Band gap, lattice parameter c and volume per atom for a set of crystals of space group Amm2 that contain selenium

Calculations with r2SCAN, performed in GPAW 26.7.0, provide the band gap, lattice parameter c and volume per atom of the 12 crystals of space group Amm2 that contain selenium gathered in the following table.

| crystal | band gap (eV) | c (Å) | volume per atom (Å³) |
|---|---|---|---|
| Mg3ZnTeSe2S | 1.4 | 11.848 | 26.1 |
| ZnCd3Te3Se | 1.1 | 12.668 | 31.6 |
| ZnCd3Se4 | 1.1 | 12.046 | 27.1 |
| ZnCd3TeSe3 | 1.1 | 12.246 | 28.6 |
| ZnCd3Se3S | 1.0 | 11.908 | 26.2 |
| ZnCd3Te2Se2 | 0.9 | 12.421 | 30.1 |
| SnPbSeS | 0.9 | 11.968 | 26.9 |
| ZnCd3TeSe2S | 0.4 | 12.119 | 27.7 |
| Cu6SbAsSe8 | 0.0 | 11.209 | 22.1 |
| CdCu2SnTeSe3 | 0.0 | 11.699 | 26.0 |
| ZnHg3TeSe2S | 0.0 | 12.296 | 28.4 |
| Cu4Hg2GeSnSe8 | 0.0 | 11.277 | 24.1 |

- The largest volume per atom in the table belongs to ZnCd3Te3Se (31.6 Å³), and the smallest to Cu6SbAsSe8 (22.1 Å³).
- A larger lattice parameter c generally goes along with a larger volume per atom in this set.
- Not every pair follows this pattern. Although ZnHg3TeSe2S has a larger lattice parameter c than ZnCd3TeSe3, 12.296 Å versus 12.246 Å, its volume per atom of 28.4 Å³ is smaller than that of ZnCd3TeSe3, which is 28.6 Å³.
- If we separate the 3 crystals that contain copper from the rest, their mean volume per atom is 24.1 Å³, against 28.1 Å³ for the others.